Band gap and effective electron mass of crystals that contain oxygen

Each row is one of 17 crystals that contain oxygen. The columns give the band gap and effective electron mass. These were calculated in VASP with HLE17. Before these calculations, the structures were relaxed with r2SCAN.

```
crystal     structure  band gap (eV)  electron mass (mₑ)
Ba6GeO8         Fm-3m           2.13                 0.5
In4AgAu3O8       Imm2           0.60                 0.4
MgAs2O6       P-42_1m           0.39                 0.2
AgBO2           I-42d           2.57                 0.5
Ca6GeO8         Fm-3m           3.87                 0.5
ScNbO4         I4_1/a           3.43                 2.1
AgAu3Bi4O8       Imm2           2.15                 0.5
NaBO2           I-42d           7.77                 0.6
Sr2SiGeO6       Fm-3m           1.53                 0.2
ScAlSb2O6         R3m           3.96                 0.7
Zn2AgBO4        I-42m           1.77                 0.3
YScNb2O8          I-4           3.56                 4.8
GeO2           P3_121           4.19                 0.5
Ba2TiPbO6       Fm-3m           1.49                 0.4
Al4AgAu3O8       Imm2           1.31                 0.5
MgSb2O6       P-42_1m           0.32                 0.2
Sr6GeO8         Fm-3m           2.95                 0.5
```

Crystals with a larger effective electron mass mostly have a larger band gap. Compare ScNbO4 and GeO2. ScNbO4 has a larger effective electron mass, 2.1 mₑ against 0.5 mₑ. Yet its band gap is smaller, 3.43 eV against 4.19 eV. Mean band gap of the 3 crystals that contain boron: 4.04 eV. Mean band gap of the others: 2.28 eV. Consider Ca6GeO8 3.87 eV, Sr6GeO8 2.95 eV, Ba6GeO8 2.13 eV. One element goes down a group from each crystal to the next. The band gap falls every time.